**Computed maximum zone-centre phonon frequency without LO shift, minimum optical phonon frequency and mean nearest-neighbour distance for a set of crystals of four elements**

Listed below are 9 crystals of four elements and their maximum zone-centre phonon frequency without LO shift, minimum optical phonon frequency and mean nearest-neighbour distance, each computed in UPET 0.3.1 with PET-MAD-S 1.6.

| crystal | max. phonon at Γ, no LO shift (cm⁻¹) | min. optical phonon at Γ (cm⁻¹) | mean nearest-neighbour distance (Å) |
|---|---|---|---|
| MgCdW2O6 (R3) | 739.1 | −173.3 | 2.0246 |
| Cs2SnPbCl6 (P4/mmm) | 240.6 | −69.6 | 3.0283 |
| ReWMoS9 (P3m1) | 503.6 | −63.6 | 2.1622 |
| Zn2CdHgS4 (P3m1) | 336.1 | 23.9 | 2.4097 |
| Mg2Cd4Se3S3 (P3m1) | 370.8 | 25.5 | 2.5444 |
| AlGa3TlP5 (R3m) | 445.1 | 36.9 | 2.3825 |
| CsZrCuN2 (P-4m2) | 531.5 | 56.4 | 2.3266 |
| Sc6GaBiC2 (P4/mmm) | 563.6 | 91.6 | 2.4309 |
| NbW2CN2 (Pm) | 715.0 | 131.3 | 2.0445 |

The smallest mean nearest-neighbour distance was calculated for MgCdW2O6, 2.0246 Å, whereas Cs2SnPbCl6 reaches the largest mean nearest-neighbour distance in the set, 3.0283 Å. When the crystals are compared in pairs, the one with the higher maximum zone-centre phonon frequency without LO shift usually has the smaller mean nearest-neighbour distance. This does not hold for Sc6GaBiC2 compared with ReWMoS9. With a higher maximum zone-centre phonon frequency without LO shift, 563.6 cm⁻¹ versus 503.6 cm⁻¹, Sc6GaBiC2 nonetheless has a larger mean nearest-neighbour distance, 2.4309 Å versus 2.1622 Å.

It should be noted that the negative values in the phonon table represent imaginary frequencies. These indicate that the structure, as given, is not stable.